On the band gaps of crystals that contain indium

For 10 crystals that contain indium I calculated the band gaps with PBEsol, using GPAW 26.7.0, and the following table sets out the results. Before these calculations, the structures had been relaxed with another method, namely r2SCAN. The mean atomic mass is taken from the formula, so it is not a calculated result like the rest of the table.

\begin{tabular}{lrrr}
\hline
crystal & structure & mean atomic mass (u) & band gap (eV) \\
\hline
GaInSb2 & Pmn2\_1 & 107.0 & 0.000 \\
Al2GaInSb4 & P3m1 & 90.7 & 0.000 \\
GaInSb2 & R-3m & 107.0 & 0.000 \\
In3BiP2 & I-4m2 & 102.6 & 0.000 \\
In6SbAs3P2 & P3m1 & 91.4 & 0.000 \\
In4BP5 & Cm & 62.5 & 0.270 \\
YSc2In2N5 & I4/mmm & 47.8 & 0.299 \\
YSc2In2N5 & Cmcm & 47.8 & 0.864 \\
AlInAsP & P3m1 & 61.9 & 1.132 \\
NaInW2O8 & I-4 & 52.8 & 2.077 \\
\hline
\end{tabular}

The mean band gap is 0.000 eV for the 4 crystals that contain antimony and 0.774 eV for all others. On the whole, crystals with a larger band gap have a lower mean atomic mass, though the rule is not strict. Compare AlInAsP and YSc2In2N5 (I4/mmm). The band gap is 1.132 eV for AlInAsP and 0.299 eV for YSc2In2N5 (I4/mmm), the mean atomic mass 61.9 u and 47.8 u. Here the crystal with the larger band gap has the higher mean atomic mass, contrary to the trend.